## Computed band gap and mean nearest-neighbour distance for crystals that contain aluminium

The following table gives the band gap and mean nearest-neighbour distance of 10 crystals that contain aluminium, as calculated with WC in SIESTA 5.4.2. Unlike the other columns, the mean atomic mass was derived from the formula of each crystal rather than calculated.

| crystal | structure | band gap (eV) | mean atomic mass (u) | mean nearest-neighbour distance (Å) |
|---|---|---|---|---|
| AlAg | P4/mmm | 0.00 | 67.43 | 2.8361 |
| AlGaSbAs | Pm | 0.00 | 73.35 | 2.5257 |
| Al2AgAsSe2 | I-4m2 | 0.89 | 65.78 | 2.4777 |
| Al3Ga3As4P2 | Cm | 1.27 | 54.31 | 2.4127 |
| Al5As3P2 | Imm2 | 1.33 | 42.16 | 2.4107 |
| Nb2AlC | R-3m | 0.00 | 56.20 | 2.3536 |
| LaAlO3 | cubic perovskite | 3.42 | 42.78 | 2.0483 |
| AlGa2BAs2N2 | P3m1 | 0.00 | 44.39 | 1.9404 |
| AlGa5N6 | P3m1 | 2.12 | 38.30 | 1.9399 |
| AlCuC2O6 | R-3 | 1.29 | 21.05 | 1.4556 |

Crystals with a higher mean atomic mass generally had a smaller band gap. A comparison of LaAlO3 and AlCuC2O6 gave a contrary result: LaAlO3 had a higher mean atomic mass (42.78 u, against 21.05 u for AlCuC2O6), but its band gap was larger (3.42 eV, against 1.29 eV).

Al2AgAsSe2 and AlGa2BAs2N2 also departed from the tendency: the mean atomic mass of Al2AgAsSe2 was higher (65.78 u compared with 44.39 u), but its band gap (0.89 eV) was larger than the band gap of AlGa2BAs2N2 (0.00 eV). With values of mean atomic mass of 42.16 u and 42.78 u, Al5As3P2 and LaAlO3 were almost alike in this respect, yet their band gap was clearly different: 1.33 eV for Al5As3P2 and 3.42 eV for LaAlO3.